Calculations with FLEUR at the LDA (VWN) level have now been completed for 18 crystals of two elements, and the table gives their minimum direct gaps. All structures come from an earlier relaxation with r2SCAN+rVV10. The column of mean atomic masses follows from each formula and needs no calculation.

| crystal | structure | mean atomic mass (u) | minimum direct gap (eV) |
|---|---|---|---|
| WS2 | R3m | 82.65 | 1.8 |
| TlI | rock salt | 165.64 | 1.8 |
| MoTe2 | P6_3/mmc | 117.05 | 1.0 |
| PtS2 | CdI2 type | 86.40 | 0.7 |
| WS2 | P6_3/mmc | 82.65 | 1.7 |
| SnS | Pnma | 75.38 | 1.0 |
| GeSe | Pnma | 75.80 | 0.8 |
| GeS | P3m1 | 52.34 | 1.6 |
| SnS2 | P6_3mc | 60.94 | 1.4 |
| BN | Fmm2 | 12.41 | 4.4 |
| GeO | P4/nmm | 44.31 | 1.7 |
| BN | R3m | 12.41 | 4.6 |
| TlI | Cmcm | 165.64 | 1.9 |
| TlI | P6_3/mmc | 165.64 | 2.6 |
| BN | zinc blende | 12.41 | 8.7 |
| SnSe2 | CdI2 type | 92.22 | 0.9 |
| TlI | CsCl type | 165.64 | 1.8 |
| Tl2O | R-3m | 141.59 | 0.6 |

The largest minimum direct gap in the table belongs to BN (zinc blende), at 8.7 eV, and the smallest to Tl2O, at 0.6 eV. Here, mean atomic mass seems unrelated to minimum direct gap. Averaged over the 3 crystals that contain boron, the minimum direct gap is 5.9 eV, compared with 1.4 eV for all others.